Calculations with LDA in VASP 6.6.1 gave the densities of states near the Fermi level shown here. The table contains 9 crystals of space group P4/mbm. The crystal structures had been relaxed with r2SCAN before these calculations. No calculation was needed for the mean atomic mass. The formula determines it.

<table>
<tr><th>crystal</th><th>mean atomic mass (u)</th><th>DOS within 0.2 eV of the Fermi level (states/eV per atom)</th></tr>
<tr><td>Lu2Pd2Pb</td><td>154.00</td><td>0.5</td></tr>
<tr><td>Hf3Ga2</td><td>134.98</td><td>1.1</td></tr>
<tr><td>Hf3Si2</td><td>118.33</td><td>0.7</td></tr>
<tr><td>OsRe2B2</td><td>116.85</td><td>0.6</td></tr>
<tr><td>Hf3B2</td><td>111.42</td><td>0.9</td></tr>
<tr><td>RuRe2B2</td><td>99.02</td><td>0.6</td></tr>
<tr><td>CoRe2B2</td><td>90.59</td><td>0.6</td></tr>
<tr><td>FeRe2B2</td><td>89.98</td><td>0.8</td></tr>
<tr><td>LuB2C2</td><td>44.12</td><td>0.2</td></tr>
</table>

The highest density of states near the Fermi level in the table belongs to Hf3Ga2, at 1.1 states/eV per atom. The lowest belongs to LuB2C2, at 0.2 states/eV per atom. The mean atomic mass and the density of states near the Fermi level show no clear relation in this table. The mean density of states near the Fermi level is 0.9 states/eV per atom for the 3 crystals that contain hafnium. It is 0.6 states/eV per atom for the remaining crystals.